### Formation energy, elastic constant C13 and transverse speed of sound of crystals of space group P-6 that contain nitrogen

The table below gives the formation energy, elastic constant C13 and transverse speed of sound of 10 crystals of space group P-6 that contain nitrogen, calculated with PET-OMAD-S in UPET 0.3.1.

```
crystal   formation energy (eV/atom)  C13 (GPa)  transverse speed of sound (km/s)
Ge3Sn3N8                      0.0379      26.95                             2.967
Si3Pb3N8                      0.0332      42.52                             2.962
Hf3Si3N8                     -1.2689      83.69                             2.793
Hf3Ge3N8                     -0.8117      90.20                             2.298
V3Ga3N8                      -0.5894     113.43                             3.073
TiTaN2                       -1.4866     139.69                             3.920
Ta2NbN3                      -1.3117     151.85                             3.708
Ta5NbN6                      -1.3216     153.51                             3.641
V3B3N8                       -0.7155     156.75                             4.232
Ta2WN3                       -0.9689     192.26                             3.337
```

The highest elastic constant C13 in the table belongs to Ta2WN3 (192.26 GPa). The lowest elastic constant C13 belongs to Ge3Sn3N8 (26.95 GPa). There is a general tendency for the transverse speed of sound to be higher where the elastic constant C13 is higher, although the pattern is not strict.

Hf3Ge3N8 and Ge3Sn3N8 illustrate an exception: the elastic constant C13 of Hf3Ge3N8 (90.20 GPa) is higher than that of Ge3Sn3N8 (26.95 GPa), but the transverse speed of sound of Hf3Ge3N8 (2.298 km/s) is lower than that of Ge3Sn3N8 (2.967 km/s). Averaged over the 4 crystals that contain tantalum, the elastic constant C13 is 159.33 GPa. For the remaining crystals the average is 85.59 GPa.